In the table below are the longitudinal speed of sound and transverse speed of sound of 9 crystals that contain nitrogen. These values were not taken from elsewhere but calculated by us with PET-MAD-S 1.6 in UPET. The column for mean atomic mass is derived from the formulas alone and required no calculation.

```
crystal            longitudinal speed of sound (km/s)  transverse speed of sound (km/s)  mean atomic mass (u)
NbMo2N3 (P6_322)                                 7.55                               4.3                  54.5
Hf2TaCN2 (Pm)                                    5.56                               3.2                  96.3
TiWCN (P3m1)                                     7.11                               4.4                  64.4
WMoN2 (P3m1)                                     5.52                               2.5                  77.0
In6PN5 (Cm)                                      5.31                               2.7                  65.8
Sc2Al3InN6 (Amm2)                                9.17                               5.6                  30.8
NbN (WC type)                                    8.01                               4.9                  53.5
YAlGa2N4 (R3m)                                   7.71                               4.2                  38.9
Sc4AlGa3N8 (P-4)                                 7.56                               3.8                  33.0
```

The table suggests that a higher transverse speed of sound goes, more often than not, with a higher longitudinal speed of sound. This tendency does not hold everywhere. TiWCN has a higher transverse speed of sound than YAlGa2N4 (4.4 km/s against 4.2 km/s), yet its longitudinal speed of sound of 7.11 km/s is lower than the 7.71 km/s of YAlGa2N4. The highest transverse speed of sound in the table belongs to Sc2Al3InN6 (5.6 km/s), and the lowest to WMoN2 (2.5 km/s). The calculations do not establish that all of these crystals can be made, and some of them are purely hypothetical.